Each row is one of 6 films with (10-10) faces. The columns give the surface energy and mean nearest-neighbour distance. These are calculated values (PBEsol, Quantum ESPRESSO).

| crystal | crystal structure | film | surface energy (J/m²) | mean nearest-neighbour distance (Å) |
|---|---|---|---|---|
| VAlC2(10-10) | P6_3mc | 11.4 Å | 1.9 | 1.92 |
| Pb4SeS3(10-10) | R-3m | 6.1 Å | 0.5 | 2.71 |
| HgS(10-10) | wurtzite | 14.4 Å | 0.2 | 2.50 |
| VInC2(10-10) | P6_3mc | 11.8 Å | 1.7 | 1.94 |
| MgO(10-10) | wurtzite | 14.3 Å | 1.4 | 1.94 |
| HgTe(10-10) | wurtzite | 4.0 Å | 0.1 | 2.76 |

Of all crystals in the table, VAlC2(10-10) has the highest surface energy (1.9 J/m²). HgTe(10-10) has the lowest surface energy (0.1 J/m²). As a rule, a larger mean nearest-neighbour distance comes with a lower surface energy. There may be exceptions. Compare Pb4SeS3(10-10) (mean nearest-neighbour distance 2.71 Å, surface energy 0.5 J/m²) with HgS(10-10) (mean nearest-neighbour distance 2.50 Å, surface energy 0.2 J/m²). Pb4SeS3(10-10) has the larger mean nearest-neighbour distance, yet the higher surface energy.